Calculated gap between filled and empty levels and maximum atomic spin moment for point defects in crystals that contain magnesium

Here are 8 point defects in crystals that contain magnesium with their gap between filled and empty levels and maximum atomic spin moment. The values come from PBE0 calculations run in VASP. The structures themselves come from an earlier relaxation with r2SCAN, not with the method used here.

```
crystal   crystal structure                                      defect  gap between filled and empty levels (eV)  max. spin moment of an atom (μB)
MgZn2O3                P3m1                  Ag-doped, cell of 48 atoms                                      0.00                              0.28
MgHgSe2                P3m1                                    5.56% Sb                                      1.24                              0.28
Mg5ZnO6                C2/m  Mg vacancy (site 1 of 3), cell of 23 atoms                                      0.00                              0.33
MgSiO3                 C2/c                  Sb-doped, cell of 60 atoms                                      2.61                              0.36
MgScGaO4                R3m                  Au-doped, cell of 28 atoms                                      2.41                              0.53
MgZrTiO5               Amm2                                        5% N                                      3.21                              0.55
MgNiO2                 R-3m            H interstitial, cell of 29 atoms                                      3.82                              1.70
MgO               rock salt                  Ni-doped, cell of 54 atoms                                      6.34                              1.70
```

Broadly, the crystals with a larger maximum atomic spin moment are the ones with a larger gap between filled and empty levels, though there are exceptions. The Mg vacancy in Mg5ZnO6 and MgHgSe2 with 5.56% Sb go against it. The maximum atomic spin moment of the Mg vacancy in Mg5ZnO6 is larger than that of MgHgSe2 with 5.56% Sb (0.33 μB and 0.28 μB), but the gap between filled and empty levels of the Mg vacancy in Mg5ZnO6 is smaller: 0.00 eV compared with 1.24 eV.